This table summarizes calculated values of density of states near the Fermi level and maximum zone-centre phonon frequency without LO shift for 7 crystals with the cubic Laves structure. Each value comes from r2SCAN, as implemented in the unnamed code.

| crystal | DOS within 0.2 eV of the Fermi level (states/eV per atom) | max. phonon at Γ, no LO shift (cm⁻¹) |
|---|---|---|
| NaAu2 | 0.2 | 203.6 |
| MgAg2 | 0.4 | 255.2 |
| Li2Mg | 0.5 | 500.6 |
| HfMo2 | 0.5 | 334.1 |
| TaBe2 | 0.5 | 657.3 |
| LuNi2 | 0.6 | 287.5 |
| ThCo2 | 1.2 | 245.1 |

At one end of the range stands ThCo2, with a density of states near the Fermi level of 1.2 states/eV per atom, and at the other NaAu2, with 0.2 states/eV per atom. For these crystals, the density of states near the Fermi level and the maximum zone-centre phonon frequency without LO shift appear to vary independently of one another.